Listed below are band gap and effective hole mass of 8 crystals that contain carbon. Every value was calculated with WC using SIESTA 5.4.2. All structures come from an earlier relaxation with PBEsol, a different method.

| crystal | band gap (eV) | hole mass (mₑ) |
|---|---|---|
| ZrSiC2 (P3m1) | 0.64 | 0.5 |
| SiGe5C6 (P31m) | 0.70 | 0.4 |
| HfSiC2 (P3m1) | 0.95 | 0.7 |
| Si4GeC5 (R3m) | 1.11 | 0.5 |
| HfSi4C5 (R3m) | 1.17 | 0.7 |
| Cs4PdPtC4 (P-3m1) | 1.47 | 0.5 |
| Si2CSO (Cc) | 2.56 | 1.3 |
| Ge2CO6 (C2) | 3.61 | 3.7 |

- Of the crystals in the table, Ge2CO6 has the largest effective hole mass, 3.7 mₑ, and SiGe5C6 the smallest effective hole mass, 0.4 mₑ.
- The effective hole mass and the band gap tend to rise together: a crystal whose effective hole mass is larger usually has a larger band gap.
- HfSiC2 runs against this: its effective hole mass is larger than that of Cs4PdPtC4 (0.7 mₑ against 0.5 mₑ), yet its band gap, 0.95 eV, is smaller than the 1.47 eV of Cs4PdPtC4.

With WC, calculated band gaps usually come out smaller than measured values.